Using VASP 6.6.1 with PBE, the gap between filled and empty levels and defect formation energy were calculated for 10 oxygen interstitials. The table below shows what came out.

\begin{tabular}{lrrrr}
\hline
crystal & crystal structure & defect & gap between filled and empty levels (eV) & defect formation energy (eV) \\
\hline
Ca6SbAsN2 & Fm-3m & O interstitial, cell of 31 atoms & 0.28 & -2.47 \\
Zn4SiGeO8 & I-4 & O interstitial, cell of 43 atoms & 1.83 & 1.95 \\
SiGe2Sn & P-4m2 & O interstitial, cell of 33 atoms & 0.02 & -2.43 \\
SiC & P6\_3mc & O interstitial, −0.75\% biaxial strain in the (0001) plane, cell of 33 atoms & 1.64 & 1.31 \\
ZnIn2Se4 & I-4 & O interstitial, −1\% biaxial strain in the (001) plane, cell of 36 atoms & 0.92 & -0.17 \\
CdSe & zinc blende & O interstitial, cell of 33 atoms & 0.34 & 0.21 \\
BaWO4 & I4\_1/a & O interstitial, cell of 25 atoms & 3.69 & 1.16 \\
ScZnInO4 & R3m & O interstitial, cell of 29 atoms & 1.43 & 1.14 \\
BAs & I-4m2 & O interstitial, −0.8\% biaxial strain in the (001) plane, cell of 33 atoms & 1.01 & 0.00 \\
SrSb2O6 & P-31m & O interstitial, cell of 28 atoms & 1.68 & 1.53 \\
\hline
\end{tabular}

As a rule, crystals with a larger gap between filled and empty levels also have a higher defect formation energy, though the rule does not hold in every case. The O interstitial in BaWO4 does not follow this pattern. Its gap between filled and empty levels of 3.69 eV is larger than the 1.68 eV of the O interstitial in SrSb2O6, yet its defect formation energy, 1.16 eV, is lower than that of the O interstitial in SrSb2O6 (1.53 eV). Among these crystals, the defect formation energy is highest for the O interstitial in Zn4SiGeO8, where it reaches 1.95 eV. It is lowest for the O interstitial in Ca6SbAsN2, at -2.47 eV. Taking the mean defect formation energy over the 4 crystals that contain oxygen gives 1.44 eV. For the remaining crystals, the mean is -0.59 eV.

All defects in this section are neutral. Their energies refer to atoms being exchanged with the pure elements.